The table below lists band gap, electron affinity and ionisation energy for 8 films with (11-20) faces, calculated with LDA in SIESTA 5.4.2. Before these calculations, all crystal structures were relaxed with HSE06.

| crystal | crystal structure | film | band gap (eV) | electron affinity (eV) | ionisation energy (eV) |
|---|---|---|---|---|---|
| ZnHgS2(11-20) | R3m | 7.9 Å | 1.58 | 4.489 | 6.07 |
| ZnInAsTe(11-20) | R3m | 6.4 Å | 0.79 | 4.426 | 5.22 |
| Zn2Cd2SeS3(11-20) | R3m | 6.0 Å | 2.00 | 3.939 | 5.93 |
| MgSnPbSe3(11-20) | P3m1 | 8.3 Å | 1.31 | 3.572 | 4.88 |
| ZnInAsSe(11-20) | R3m | 4.2 Å | 2.08 | 3.497 | 5.57 |
| BaMg2As2(11-20) | P-3m1 | 13.4 Å | 1.27 | 2.670 | 3.94 |
| RbGaSbH(11-20) | P3m1 | 10.9 Å | 1.41 | 2.498 | 3.91 |
| Mg3N2(11-20) | R-3c | 5.4 Å | 0.35 | 2.337 | 2.69 |

- Band gap ranges from 0.35 eV for Mg3N2(11-20) to 2.08 eV for ZnInAsSe(11-20).
- Sorting by band gap roughly sorts by ionisation energy as well, with a larger band gap usually meaning a higher ionisation energy.
- RbGaSbH(11-20) and ZnInAsTe(11-20) do not fit the tendency. The band gap of RbGaSbH(11-20) is larger (1.41 eV against 0.79 eV), while its ionisation energy is lower (3.91 eV against 5.22 eV).